**Computed values of work function and maximum atomic spin moment for films that contain zinc**

For 7 films that contain zinc, the work function and maximum atomic spin moment were calculated with LDA, using VASP, and are given below.

```
crystal          crystal structure                     film  work function (eV)  max. spin moment of an atom (μB)
TmZn(110)                CsCl type                    4.9 Å                 3.4                             1.159
MnZnS2(110)                      –   7 Å, Mn at the surface                 4.5                             3.935
LaDyZnCd(110)                F-43m                    5.2 Å                 3.4                             4.512
MnZnTe2(001)                  Pnnm                    4.2 Å                 5.1                             3.886
MnZn2Ni(110)                P4/mmm                    7.4 Å                 4.8                             2.905
MnZn3Sn2S6(110)                  –   7 Å, Sn at the surface                 4.0                             3.764
MnZnSe2(001)                     –  10 Å, Zn at the surface                 4.5                             3.661
```

Of the crystals in the table, LaDyZnCd(110) had the largest maximum atomic spin moment, at 4.512 μB, and TmZn(110) the smallest, at 1.159 μB. The maximum atomic spin moment and the work function appeared unrelated across the table.